**Films that contain nickel: work function, surface energy and density of states near the Fermi level**

The 17 films that contain nickel in the table below were treated with PBEsol in Quantum ESPRESSO 7.5, and their calculated work function, surface energy and density of states near the Fermi level are listed.

| crystal | crystal structure | film | work function (eV) | surface energy (J/m²) | DOS within 0.2 eV of the Fermi level (states/eV per atom) |
|---|---|---|---|---|---|
| CoNi2Si6(10-10) | P-3m1 | 13.1 Å | 4.85 | 1.8 | 0.278 |
| Ni3Te2(010) | P2_1/m | 3.7 Å | 4.71 | 0.9 | 0.824 |
| CaNiGeH(100) | P4/nmm | 3.9 Å | 3.88 | 1.1 | 0.533 |
| TaNi2(001) | I4/mmm | 7.8 Å | 5.14 | 2.8 | 0.866 |
| GaNi2Sb(100) | Pmn2_1 | 5.5 Å | 4.74 | 1.4 | 0.666 |
| TlNi2Se2(101) | I4/mmm | 11.0 Å | 4.86 | 0.5 | 0.859 |
| NiPd3(001) | C2/c | 8.8 Å | 5.25 | 1.7 | 1.656 |
| Hf2NiRu(110) | P4/mmm | 6.7 Å | 4.19 | 2.0 | 0.675 |
| CoNiGe2(010) | Pmn2_1 | 5.3 Å | 4.74 | 2.3 | 1.025 |
| LaNi2Si(11-20) | R-3m | 6.0 Å | 3.72 | 1.6 | 1.016 |
| NiCu(110) | C2/m | 7.1 Å | 4.52 | 2.5 | 1.239 |
| NiSi(100) | Pmmn | 5.9 Å | 4.96 | 1.8 | 0.356 |
| Fe2Ni(0001) | CdI2 type | 7.2 Å | 4.04 | 2.6 | 1.192 |
| Ni3Si(111) | Cu3Au type | 4.0 Å | 5.05 | 2.2 | 1.130 |
| TiNi3(0001) | P6_3/mmc | 18.5 Å | 5.09 | 2.4 | 0.441 |
| In2Ni3Au(100) | I4mm | 5.8 Å | 4.61 | 1.3 | 0.889 |
| CoNiSi2(100) | Pmn2_1 | 6.3 Å | 4.81 | 2.3 | 0.495 |

Values of the surface energy range from 0.5 J/m² for TlNi2Se2(101) to 2.8 J/m² for TaNi2(001). Within this set, the density of states near the Fermi level does not vary with the surface energy in any systematic way.